# Crystals that contain niobium, with calculated density and Fermi velocity

Listed here are 11 crystals that contain niobium together with their density and Fermi velocity. The values were computed with PBEsol in Quantum ESPRESSO 7.5.

```
crystal  structure  density (g/cm³)  mean Fermi velocity (×10⁵ m/s)
NbSiC2        P3m1            4.985                           3.023
LiNb     CsCl type            5.610                           4.913
NbVCN        P-6m2            6.196                           4.577
ScNbNi2         Pm            7.203                           2.077
NbCu       WC type            8.807                           5.089
NbMoN2       P-6m2            8.861                           4.028
NbAg          Pmma            9.880                           4.760
HfNbC2       P-6m2           10.605                           4.563
HfNb        P2_1/m           11.592                           2.977
HfNb     CsCl type           11.759                           4.330
NbW         P2_1/m           14.004                           6.516
```

In this table the Fermi velocity and the density show no clear relation. NbSiC2 and HfNb (P2_1/m) have nearly the same Fermi velocity (3.023 ×10⁵ m/s and 2.977 ×10⁵ m/s) but clearly different values of density (4.985 g/cm³ and 11.592 g/cm³).